The following table summarizes the longitudinal speed of sound, linear thermal expansion coefficient at 300 K and transverse speed of sound calculated for 9 crystals of space group P4/mmm, where every calculation used PBEsol in Quantum ESPRESSO.

```
crystal  longitudinal speed of sound (km/s)  linear thermal expansion at 300 K (×10⁻⁶/K)  transverse speed of sound (km/s)
ZrTaC2                                  7.4                                         5.66                             4.497
ZrInN2                                  6.3                                         9.61                             3.232
AlCuRh2                                 5.9                                         9.11                             3.042
NbAlIr2                                 5.6                                         7.05                             3.094
Mg4GePb                                 4.5                                        17.35                             2.683
La2TeS                                  4.3                                        12.75                             2.243
AuPt                                    3.7                                        10.45                             1.442
AgAu                                    3.6                                        15.01                             1.531
Cs2HF                                   2.6                                        43.19                             1.474
```

Among the crystals in the table, ZrTaC2 has the highest transverse speed of sound (4.497 km/s), whereas AuPt has the lowest (1.442 km/s). A higher transverse speed of sound is mostly found in crystals whose longitudinal speed of sound is also higher. This trend does not hold for every pair, however. Of AlCuRh2 and NbAlIr2, AlCuRh2 has the higher longitudinal speed of sound (5.9 km/s against 5.6 km/s), yet its transverse speed of sound (3.042 km/s) is lower than that of NbAlIr2 (3.094 km/s).